## Computed values for zirconium-doped crystals: substitution energy and density of states near the Fermi level

The table summarizes r2SCAN results from the unnamed code for the substitution energy and density of states near the Fermi level of 17 zirconium-doped crystals.

| crystal | crystal structure | defect | substitution energy (eV) | DOS within 0.4 eV of the Fermi level (states/eV per atom) |
|---|---|---|---|---|
| MoP2 | Cmc2_1 | Zr-doped, cell of 36 atoms | -0.50 | 0.20 |
| YGe3 | Cmcm | Zr-doped, cell of 32 atoms | 0.48 | 0.30 |
| Ta3Nb2C5 | R-3m | Zr-doped, cell of 40 atoms | -0.86 | 0.31 |
| Ta2Nb3C5 | R-3m | Zr-doped, cell of 40 atoms | -0.78 | 0.33 |
| Hf4TiN5 | I4/mmm | Zr-doped, cell of 50 atoms | -0.05 | 0.33 |
| HfTi3N4 | Cmmm | Zr-doped, cell of 32 atoms | 0.20 | 0.40 |
| YSi2 | I4_1/amd | Zr-doped, cell of 30 atoms | 1.03 | 0.41 |
| HfW2 | cubic Laves | Zr-doped, cell of 24 atoms | 0.08 | 0.41 |
| YAl2 | cubic Laves | Zr-doped, cell of 24 atoms | 0.21 | 0.44 |
| Ti2TaVSi4 | Pmm2 | Zr-doped, cell of 32 atoms | -0.25 | 0.52 |
| Cu3BiSe4 | I-42m | Zr-doped, cell of 32 atoms | -2.97 | 0.57 |
| FeNi3 | Cu3Au type | Zr-doped, cell of 32 atoms | -0.32 | 0.57 |
| TiSe | NiAs type | Zr-doped, cell of 36 atoms | -0.23 | 0.67 |
| Ti2Cu | I4/mmm | Zr-doped, cell of 27 atoms | 0.22 | 0.67 |
| Ti2Pd | I4/mmm | Zr-doped, cell of 27 atoms | 0.20 | 0.70 |
| YMgAg | P-62m | Zr-doped, cell of 27 atoms | 1.01 | 0.80 |
| Ru | hcp | Zr-doped, cell of 36 atoms | -0.24 | 0.81 |

Knowing the density of states near the Fermi level of a crystal here tells us little about its substitution energy.

The defects are neutral, and their energies refer to atoms exchanged with the pure elements.